**Computed maximum shift of a host atom, outward shift of the neighbours, defect formation energy and density of states near the Fermi level for point defects in crystals that contain tungsten**

The table below gives calculated values of the maximum shift of a host atom, outward shift of the neighbours, defect formation energy and density of states near the Fermi level for 7 point defects in crystals that contain tungsten. All calculations used r2SCAN as implemented in VASP 6.6.1.

| crystal | crystal structure | defect | max. shift of a host atom (Å) | mean outward shift of neighbours (Å) | defect formation energy (eV) | DOS within 0.4 eV of the Fermi level (states/eV per atom) |
|---|---|---|---|---|---|---|
| Zr4WC5 | R-3m | Zr vacancy (site 2 of 2), cell of 29 atoms | 0.14 | 0.13 | 9.40 | 0.380 |
| W2Si3Ge | Amm2 | Si-on-W antisite (next to 2 Ge and 8 Si), cell of 36 atoms | 0.06 | 0.03 | 5.15 | 0.218 |
| TiTa2WSi4 | Pmm2 | Ta-on-Ti antisite, cell of 32 atoms | 0.04 | 0.01 | 0.48 | 0.419 |
| TaWMo | I4mm | Mo-on-W antisite, cell of 27 atoms | 0.01 | 0.00 | -0.08 | 0.418 |
| TiAl6W | Cmmm | Ti vacancy, cell of 31 atoms | 0.12 | -0.01 | 2.44 | 0.293 |
| NbW4 | I4/mmm | W vacancy (next to 4 Nb and 4 W), cell of 24 atoms | 0.06 | -0.05 | 3.65 | 0.501 |
| WMoSi4 | P2_1/m | W vacancy, cell of 23 atoms | 0.07 | -0.05 | 3.49 | 0.089 |

The defect formation energy ranges from -0.08 eV for the Mo-on-W antisite in TaWMo to 9.40 eV for the Zr vacancy in Zr4WC5. There is a clear tendency for the defect formation energy to be higher in crystals whose maximum shift of a host atom is larger. One departure from this trend involves the Ti vacancy in TiAl6W and the Si-on-W antisite in W2Si3Ge: although the maximum shift of a host atom of the Ti vacancy in TiAl6W is larger (0.12 Å versus 0.06 Å), its defect formation energy, 2.44 eV, is lower than that of the Si-on-W antisite in W2Si3Ge, 5.15 eV.

The defects are neutral, and their energies refer to atoms exchanged with the pure elements.